# Crystals that contain hafnium: Poisson's ratio, Debye temperature and volume per atom

For 9 crystals that contain hafnium, the Poisson's ratio, Debye temperature and volume per atom were calculated with SevenNet-l3i5 in SevenNet and are given in the table.

| crystal | Poisson's ratio | elastic Debye temperature (K) | volume per atom (Å³) |
|---|---|---|---|
| ZrHfTi2Si8 (Pm) | 0.27 | 492 | 15.500 |
| Hf2GeN4 (P2_1/m) | 0.35 | 311 | 14.921 |
| Ca2Hf4ZnSnO12 (Immm) | 0.29 | 467 | 12.899 |
| ZrHfCN (P2/m) | 0.26 | 524 | 12.435 |
| Hf3InN4 (Pm-3m) | 0.34 | 418 | 12.058 |
| HfNb2N3 (C2/m) | 0.35 | 441 | 11.292 |
| HfGe2SnO8 (Cmm2) | 0.28 | 567 | 11.201 |
| HfTi2N3 (P2_1/m) | 0.29 | 600 | 10.349 |
| HfTi4NbN6 (P3m1) | 0.31 | 620 | 10.200 |

ZrHfTi2Si8 has the largest volume per atom of the table, 15.500 Å³, and HfTi4NbN6 the smallest, 10.200 Å³. The volume per atom mostly decreases as the Debye temperature increases. An exception is ZrHfTi2Si8: its Debye temperature is higher than that of Hf3InN4 (492 K against 418 K), yet its volume per atom is larger (15.500 Å³ against 12.058 Å³).